For 7 crystals of space group P2/m, the Debye temperature, density and longitudinal speed of sound were calculated with MACE-MPA-0+D3(BJ), using MACE, and are given below.

```
crystal         elastic Debye temperature (K)  density (g/cm³)  longitudinal speed of sound (km/s)
LiInBi4Sb4Te14                            168              7.0                                2.99
Al2GaInCu4O8                              466              5.7                                6.32
ScInCu2O4                                 364              5.4                                5.73
Si3SnO8                                   904              5.1                                9.74
BaSrP4O12                                 615              4.4                                7.42
Mg4TiSnO8                                 685              4.3                                7.92
SrCaLi8B4O12                              550              2.6                                6.96
```

Ranking the crystals by longitudinal speed of sound and by Debye temperature gave the same sequence in every place. Splitting the table into the 3 crystals that contain indium and the rest gave mean Debye temperatures of 333 K and 688 K.